Minimum direct gap and energy above the bulk of sheets that contain hydrogen

The table below lists the minimum direct gap and energy above the bulk of 10 sheets that contain hydrogen, all calculated with r2SCAN+D3(BJ) in VASP.

```
crystal           form  minimum direct gap (eV)  energy above the bulk (J/m²)
MgAl2H8       3 layers                     5.57                          0.41
AlHO2         3 layers                     5.20                          1.09
ScHO2         2 layers                     4.91                          0.93
LiHO          5 layers                     4.59                          0.48
CaH2O2    single layer                     4.46                          0.51
SnH4N2F2  single layer                     4.36                          0.52
MgH2O2        3 layers                     4.09                          0.67
MgCdH4O4  single layer                     3.30                          0.61
CdH2O2        2 layers                     2.62                          0.61
SiH           5 layers                     2.39                          0.18
```

In this table, energy above the bulk and minimum direct gap show no clear relation. The 7 crystals that contain oxygen have a mean energy above the bulk of 0.70 J/m², against 0.37 J/m² for the rest.